Table of ionisation energy and electron affinity for sheets that contain sulfur

This table contains calculated values of ionisation energy and electron affinity for 8 sheets that contain sulfur. The calculations used TPSS and were carried out in VASP. Structures used in these calculations had been relaxed with PBE+D3(BJ).

```
crystal	form	ionisation energy (eV)	electron affinity (eV)
SnS2	2 layers	6.79	5.2
ZrSnS4	2 layers	6.63	6.4
ZrHf2S6	2 layers	6.42	5.3
SnSeS	single layer	6.20	5.2
WMoS4	single layer	5.85	4.0
In2SeS	2 layers	5.82	4.5
MoS2	2 layers	5.45	4.2
WSeS	single layer	5.39	3.7
```

Of all entries, ZrSnS4 has the largest electron affinity, 6.4 eV, and WSeS the smallest, 3.7 eV. Crystals with a larger electron affinity mostly have a higher ionisation energy as well.

The tendency does not hold for ZrHf2S6 compared with SnS2. Although the electron affinity of ZrHf2S6 is larger (5.3 eV against 5.2 eV), its ionisation energy, 6.42 eV, is lower than the 6.79 eV of SnS2. The 3 crystals that contain tin have a mean electron affinity of 5.6 eV. The others have a mean of 4.3 eV.